The table below lists 9 films that contain germanium with their ionisation energy, electron affinity and band gap, all calculated with PBE in GPAW.

| crystal | crystal structure | film | ionisation energy (eV) | electron affinity (eV) | band gap (eV) |
|---|---|---|---|---|---|
| SiGe(001) | Pnma | 10.3 Å, H-capped | 4.418 | 3.7 | 0.713 |
| GeSn(100) | Pmm2 | 11.0 Å, H-capped | 4.455 | 4.2 | 0.297 |
| SiGeSn2(11-20) | R3m | 8.7 Å, H-capped | 4.504 | 3.5 | 0.977 |
| SiGe2(100) | Pmn2_1 | 8.0 Å, H-capped | 4.586 | 3.3 | 1.250 |
| Si2Ge(11-20) | P3m1 | 7.9 Å, H-capped | 4.675 | 3.4 | 1.248 |
| Si5Ge(11-20) | P3m1 | 7.7 Å, H-capped | 4.727 | 3.5 | 1.236 |
| Cu2GeS3(010) | Cc | 11.3 Å | 4.789 | 4.4 | 0.341 |
| GeSe2(100) | Fdd2 | 6.9 Å | 5.364 | 4.2 | 1.141 |
| ZnGeN2(11-20) | P3m1 | 4.8 Å | 5.614 | 5.2 | 0.462 |

The band gap and the electron affinity tend to move in opposite directions in this table. An exception to this is ZnGeN2(11-20) compared with GeSn(100). Its band gap is larger (0.462 eV against 0.297 eV), and still its electron affinity (5.2 eV) is larger than that of GeSn(100) (4.2 eV). GeSn(100) sits at the low end with a band gap of 0.297 eV, and SiGe2(100) at the high end with 1.250 eV. Averaged over the 5 entries that contain silicon, the band gap is 1.085 eV. The remaining crystals average 0.560 eV.